Formation energy and volume per atom across crystals that contain carbon

Below are 9 crystals that contain carbon. The formation energy and volume per atom shown for them are r2SCAN results from the unnamed code. The mean atomic mass is the exception among the columns. It follows from the formula alone.

\begin{tabular}{lrrrr}
\hline
crystal & structure & formation energy (eV/atom) & volume per atom (Å³) & mean atomic mass (u) \\
\hline
SiC3O8 & C2 & -1.407 & 8.60 & 16 \\
ScCN & C2/m & -0.724 & 11.66 & 24 \\
Ti4C3O & R-3m & -1.522 & 10.11 & 30 \\
Ti3C2 & P6\_3/mmc & -0.870 & 12.30 & 34 \\
Nb2V2CN3 & P3m1 & -0.923 & 9.88 & 43 \\
Ti3Mo3C2O4 & P-3m1 & -1.097 & 10.31 & 43 \\
HfTi3CN3 & R3m & -1.712 & 10.22 & 47 \\
TaCrC2 & P4/mmm & -0.362 & 10.36 & 64 \\
Zr2C & Fd-3m & -0.789 & 17.46 & 65 \\
\hline
\end{tabular}

Now compare the volume per atom with the formation energy. Crystals whose volume per atom is larger mostly have a higher formation energy too. This is a tendency, not a strict rule. Not every pair follows this. For Ti3C2, the volume per atom is 12.30 Å³, above the 10.36 Å³ of TaCrC2. But the formation energy of Ti3C2 is −0.870 eV/atom, which is lower than the −0.362 eV/atom of TaCrC2. 3 of the crystals contain oxygen. Their average volume per atom comes to 9.67 Å³. The other crystals average 11.98 Å³. In the table, Zr2C has the largest volume per atom. That value is 17.46 Å³. At the other end sits SiC3O8, with 8.60 Å³. The volume per atom of Ti3Mo3C2O4 is 10.31 Å³. That of TaCrC2 is 10.36 Å³, nearly the same. But their formation energy values, −1.097 eV/atom and −0.362 eV/atom, are clearly apart.